### Table of work function, surface energy and mean nearest-neighbour distance for films with (010) faces

This table summarises the work function, surface energy and mean nearest-neighbour distance of 14 films with (010) faces. Each value comes from an r2SCAN calculation run in VASP 6.6.1.

<table>
<tr><th>crystal</th><th>crystal structure</th><th>film</th><th>work function (eV)</th><th>surface energy (J/m²)</th><th>mean nearest-neighbour distance (Å)</th></tr>
<tr><td>ZnNiS4(010)</td><td>P2_1/c</td><td>5.7 Å</td><td>5.142</td><td>0.31</td><td>2.173</td></tr>
<tr><td>CoNiSi2(010)</td><td>Pmn2_1</td><td>10.3 Å</td><td>5.012</td><td>2.85</td><td>2.254</td></tr>
<tr><td>IrGe(010)</td><td>Pnma</td><td>5.3 Å</td><td>4.901</td><td>1.75</td><td>2.427</td></tr>
<tr><td>PtIrSiGe(010)</td><td>Pmn2_1</td><td>11.0 Å</td><td>4.867</td><td>2.08</td><td>2.440</td></tr>
<tr><td>MoAsP(010)</td><td>Cmc2_1</td><td>11.5 Å</td><td>4.839</td><td>1.07</td><td>2.371</td></tr>
<tr><td>Al2Ru(010)</td><td>Fddd</td><td>6.0 Å</td><td>4.816</td><td>2.58</td><td>2.555</td></tr>
<tr><td>Al5Cu4Au(010)</td><td>Cm</td><td>8.2 Å</td><td>4.800</td><td>1.32</td><td>2.480</td></tr>
<tr><td>W3MoSi8(010)</td><td>Cmmm</td><td>3.9 Å</td><td>4.525</td><td>2.55</td><td>2.494</td></tr>
<tr><td>WMo2(010)</td><td>Fmmm</td><td>4.4 Å</td><td>4.483</td><td>3.03</td><td>2.574</td></tr>
<tr><td>Rb2Pd3Se4(010)</td><td>Fddd</td><td>8.5 Å</td><td>4.482</td><td>0.79</td><td>2.660</td></tr>
<tr><td>Al2GaInTe3Se(010)</td><td>Immm</td><td>8.8 Å</td><td>4.372</td><td>0.28</td><td>2.841</td></tr>
<tr><td>HfNb2MoC4(010)</td><td>C2/m</td><td>7.9 Å</td><td>3.688</td><td>3.13</td><td>2.115</td></tr>
<tr><td>Ti2NbCN2(010)</td><td>Imm2</td><td>4.3 Å</td><td>2.839</td><td>1.61</td><td>2.075</td></tr>
<tr><td>Hf4NbC3N2(010)</td><td>Imm2</td><td>4.5 Å</td><td>2.584</td><td>1.90</td><td>2.180</td></tr>
</table>

Of the crystals listed, ZnNiS4(010) has the largest work function (5.142 eV) and Hf4NbC3N2(010) the smallest (2.584 eV). Sorting by surface energy does not bring the work function into any recognisable order. The 3 crystals that contain niobium have a mean work function of 3.037 eV, compared with 4.749 eV for the rest.